For 7 crystals of three elements, the shear modulus, mean nearest-neighbour distance, elastic constant C12 and elastic constant C33 were calculated with SevenNet-0 using SevenNet, and the table gives the results.

```
crystal,structure,shear modulus (GPa),mean nearest-neighbour distance (Å),C12 (GPa),C33 (GPa)
VMnBi2,P-3m1,20.33,2.8598,46.37,82.52
InCuO2,P6_3/mmc,28.18,1.9386,85.98,296.34
Zr10Al3Sn3,P-62m,31.11,2.8660,85.11,126.86
LiNbO3,R-3c,72.73,2.0059,65.24,206.72
Al4NiAg3,R-3m,27.18,2.7109,96.22,215.14
ScGaN2,P3m1,50.82,2.0036,98.96,206.50
Cd5S4O,I-4m2,15.12,2.4814,40.46,64.12
```

Crystals with a higher elastic constant C12 mostly have a higher elastic constant C33 as well. ScGaN2 and InCuO2 run against this tendency: ScGaN2 has the higher elastic constant C12 (98.96 GPa against 85.98 GPa), yet its elastic constant C33 is lower, 206.50 GPa against 296.34 GPa. ScGaN2 has the highest elastic constant C12, 98.96 GPa, while Cd5S4O has the lowest, 40.46 GPa. InCuO2 and Zr10Al3Sn3 have nearly the same elastic constant C12, 85.98 GPa and 85.11 GPa, but clearly different elastic constants C33: 296.34 GPa and 126.86 GPa.